# Table of maximum atomic spin moment and density of states near the Fermi level for point defects in crystals that contain titanium

For 14 point defects in crystals that contain titanium, the maximum atomic spin moment and density of states near the Fermi level were calculated with LDA in SIESTA and collected in the table below. Before these calculations, all structures had been relaxed using PBE.

| crystal | crystal structure | defect | max. spin moment of an atom (μB) | DOS within 0.4 eV of the Fermi level (states/eV per atom) |
|---|---|---|---|---|
| TiVO4 | Pc | O interstitial, cell of 37 atoms | 0.99 | 0.36 |
| ZrTiVN3 | P3m1 | Zr-on-V antisite, cell of 24 atoms | 0.00 | 0.47 |
| Ti3WO8 | Cmmm | V-doped, cell of 24 atoms | 1.63 | 0.47 |
| Ti2VWO8 | Cmm2 | O vacancy (site 1 of 4), cell of 23 atoms | 1.79 | 0.49 |
| Ba2TiRuO6 | P4/mmm | Bi-doped, cell of 40 atoms | 0.20 | 0.49 |
| TiIr2RuO8 | Pmmm | Ru-on-Ir antisite (site 2 of 2), cell of 24 atoms | 0.00 | 0.51 |
| LiTi2O4 | spinel | Fe-doped, cell of 28 atoms | 3.32 | 0.53 |
| Ti2CuS4 | spinel | Fe-doped, cell of 28 atoms | 2.81 | 0.60 |
| TiAl4Cu | P4/nmm | V-doped, cell of 24 atoms | 0.01 | 0.68 |
| Ti2FeCo | P4/mmm | 25% Mn | 0.01 | 0.72 |
| TiCoSi | P-62m | As-doped, cell of 27 atoms | 0.00 | 0.78 |
| Ti4Co7Ge6 | Im-3m | 14.3% Au | 0.00 | 0.81 |
| TiCdNiTe4 | – | Cd vacancy, sheet, cell of 27 atoms | 0.01 | 0.91 |
| TiCrCo4 | F-43m | Co-on-Ti antisite, cell of 24 atoms | 2.10 | 1.80 |

Sorting the crystals by density of states near the Fermi level left their values of maximum atomic spin moment without any clear pattern.